For 12 crystals that contain selenium, the band gap and volume per atom were calculated with r2SCAN in the unnamed code. The results are listed in the table below.

```
crystal,structure,band gap (eV),volume per atom (Å³)
FeSe2,Pnnm,0.79,16.446
Ti5Se4,I4/m,0.00,18.200
Cu3Se2S,Cmcm,0.00,18.494
InAuSe2,R-3m,0.00,22.194
La2NiSiSe6,P4/mmm,0.00,22.649
NaSc2AgTeSe3,Pmmm,0.00,22.737
MnZn4Se5,R3m,0.93,23.295
InCuSe2,R3m,0.00,24.556
NaSbSe2,Pmmn,0.25,25.587
Pb4Se3S5,Cm,0.00,27.689
Hg5TeSe3S,Imm2,0.00,29.953
Pb2TeSe,Pmmn,0.77,32.162
```

Here the volume per atom and the band gap do not vary together in any recognizable way. Of the crystals listed, Pb2TeSe has the largest volume per atom, 32.162 Å³, and FeSe2 has the smallest, 16.446 Å³. The mean volume per atom is 28.284 Å³ for the 3 crystals that contain tellurium and 22.123 Å³ for all others.